Crystals that contain indium compared by formation energy and minimum direct gap

This table gives calculated values of the formation energy and minimum direct gap for 14 crystals that contain indium, obtained with r2SCAN in GPAW 26.7.0. The mean atomic masses are determined by the formulas, not by the calculations.

```
crystal     structure  mean atomic mass (u)  formation energy (eV/atom)  minimum direct gap (eV)
Mg2VInO6           Cc                    31                      -2.419                     2.46
RbKNaInCl6      F-43m                    48                      -1.909                     3.83
Y2ScInN4        I-4m2                    49                      -1.464                     1.24
Sc4AlIn3N8         Pm                    41                      -1.167                     1.70
LiInSe2        Pna2_1                    70                      -1.047                     2.16
Al3InN4         Pm-3m                    31                      -0.780                     4.00
ZnIn2Se4         Aem2                    87                      -0.749                     1.39
Al2InP3          Imm2                    44                      -0.628                     1.97
AlInAsP            Cm                    62                      -0.520                     1.56
AlGaInAs3          Cm                    73                      -0.489                     1.05
Ga5InN6          P3m1                    46                      -0.487                     1.15
GaIn4As5          I-4                    90                      -0.406                     0.22
Al2InSb3        I-4m2                    89                      -0.256                     1.25
AlGaIn4Sb6         Cm                   107                      -0.241                     0.24
```

With some exceptions, the crystals with larger minimum direct gaps are those with lower formation energies. Al2InP3 and Y2ScInN4 run against this tendency. Although the minimum direct gap of Al2InP3 is larger, 1.97 eV as against 1.24 eV, its formation energy (-0.628 eV/atom) is higher than that of Y2ScInN4 (-1.464 eV/atom). A further case is given by Al2InSb3, whose minimum direct gap is 1.25 eV and thus larger than that of AlGaInAs3 (1.05 eV). Its formation energy, however, is higher: -0.256 eV/atom for Al2InSb3 against -0.489 eV/atom for AlGaInAs3. Of the crystals in the table, 4 contain gallium. Their mean formation energy is -0.406 eV/atom, against -1.094 eV/atom for the remaining crystals.